Table of density of states near the Fermi level, defect formation energy, maximum shift of a host atom and outward shift of the neighbours for point defects in crystals that contain niobium

This table gives the density of states near the Fermi level, defect formation energy, maximum shift of a host atom and outward shift of the neighbours of 12 point defects in crystals that contain niobium. All values were calculated with r2SCAN using the unnamed code.

<table>
<tr><th>crystal</th><th>crystal structure</th><th>defect</th><th>DOS within 0.4 eV of the Fermi level (states/eV per atom)</th><th>defect formation energy (eV)</th><th>max. shift of a host atom (Å)</th><th>mean outward shift of neighbours (Å)</th></tr>
<tr><td>TaNb7As2P6</td><td>Cm</td><td>As vacancy (next to 6 Nb), cell of 31 atoms</td><td>0.34</td><td>3.9</td><td>0.056</td><td>-0.01</td></tr>
<tr><td>NbW3</td><td>P4/mmm</td><td>W vacancy (next to 8 W), cell of 31 atoms</td><td>0.54</td><td>5.0</td><td>0.023</td><td>-0.02</td></tr>
<tr><td>Nb4C3</td><td>R-3m</td><td>Nb vacancy (3-fold site), cell of 27 atoms</td><td>0.37</td><td>4.0</td><td>0.138</td><td>0.02</td></tr>
<tr><td>TiNbB4</td><td>P6/mmm</td><td>Nb-on-Ti antisite, cell of 54 atoms</td><td>0.25</td><td>1.2</td><td>0.025</td><td>0.02</td></tr>
<tr><td>ZrNb3B8</td><td>P6/mmm</td><td>Zr-on-Nb antisite, cell of 24 atoms</td><td>0.27</td><td>-0.9</td><td>0.018</td><td>0.02</td></tr>
<tr><td>Nb2Si3C5</td><td>Imm2</td><td>Si vacancy (site 2 of 2), cell of 29 atoms</td><td>0.30</td><td>1.4</td><td>0.320</td><td>0.31</td></tr>
<tr><td>Nb2AsP</td><td>Imm2</td><td>As-on-Nb antisite (next to 2 As and 4 P), cell of 36 atoms</td><td>0.36</td><td>4.1</td><td>0.110</td><td>0.06</td></tr>
<tr><td>HfNbAlC</td><td>P-3m1</td><td>Hf-on-Nb antisite, cell of 32 atoms</td><td>0.33</td><td>-0.4</td><td>0.076</td><td>0.01</td></tr>
<tr><td>Nb6BiSb</td><td>Pm-3</td><td>Nb vacancy, cell of 31 atoms</td><td>0.63</td><td>2.4</td><td>0.098</td><td>0.01</td></tr>
<tr><td>Nb2GaC</td><td>P6_3/mmc</td><td>Ga-on-Nb antisite, cell of 32 atoms</td><td>0.38</td><td>3.2</td><td>0.055</td><td>-0.02</td></tr>
<tr><td>TiNbCN</td><td>R3m</td><td>N vacancy, cell of 27 atoms</td><td>0.36</td><td>2.2</td><td>0.096</td><td>0.07</td></tr>
<tr><td>Nb2CN</td><td>Pmm2</td><td>C-on-N antisite, cell of 32 atoms</td><td>0.53</td><td>2.3</td><td>0.014</td><td>0.00</td></tr>
</table>

In general, the defect formation energy is higher where the density of states near the Fermi level is higher, though not in every case. For the Nb vacancy in Nb6BiSb and the As-on-Nb antisite in Nb2AsP, the trend is reversed: the Nb vacancy in Nb6BiSb has the higher density of states near the Fermi level of the two (0.63 states/eV per atom and 0.36 states/eV per atom), but the defect formation energy of the Nb vacancy in Nb6BiSb (2.4 eV) is lower than that of the As-on-Nb antisite in Nb2AsP (4.1 eV). The density of states near the Fermi level ranges from 0.25 states/eV per atom for the Nb-on-Ti antisite in TiNbB4 to 0.63 states/eV per atom for the Nb vacancy in Nb6BiSb.

The defects are neutral, and their energies are for atoms exchanged with the pure elements.